The table below lists the electron affinity, band gap and ionisation energy of 12 films that contain cadmium, all calculated with HSE06@PBE in GPAW. The geometries used here were relaxed with PBE first.

```
crystal           crystal structure                     film  electron affinity (eV)  band gap (eV)  ionisation energy (eV)
Zn3CdO4(10-10)                    –  11 Å, Cd at the surface                    4.53           1.98                    6.52
ZnCdSeS(11-20)                 P3m1                    6.2 Å                    3.73           2.94                    6.67
Cd2HgSeS2(11-20)               P3m1                    6.4 Å                    4.23           2.11                    6.34
ZnCdTe2(11-20)                  R3m                    6.8 Å                    3.49           2.25                    5.74
Cd5SeS4(11-20)                  R3m                    8.5 Å                    4.19           2.39                    6.58
ZnCd3Te2Se2(010)                 Cm                    8.9 Å                    3.89           2.09                    5.98
Cd3Te2Se(010)                  Imm2                   20.6 Å                    4.26           1.49                    5.75
ZnCdTeSe(11-20)                 R3m                    4.4 Å                    3.33           2.82                    6.15
Cd3Te2S(100)                  I-4m2                    4.5 Å                    3.49           2.32                    5.81
CdTe(110)                         –  12 Å, Te at the surface                    3.83           1.87                    5.70
Cd2TeS(11-20)                     –   8 Å, Te at the surface                    3.66           2.56                    6.22
MgZnCdO3(11-20)                P3m1                    9.4 Å                    4.22           2.19                    6.40
```

The largest band gap belongs to ZnCdSeS(11-20) (2.94 eV), the smallest to Cd3Te2Se(010) (1.49 eV). Crystals with a larger electron affinity mostly have a smaller band gap, though not in every case. This does not hold for Cd2HgSeS2(11-20) and CdTe(110), though: the electron affinity of Cd2HgSeS2(11-20) is larger (4.23 eV compared with 3.83 eV), yet its band gap is larger than that of CdTe(110) (2.11 eV compared with 1.87 eV). A similar electron affinity doesn't mean a similar band gap. Cd3Te2Se(010) has 4.26 eV and MgZnCdO3(11-20) has 4.22 eV, but their band gap comes out at 1.49 eV and 2.19 eV.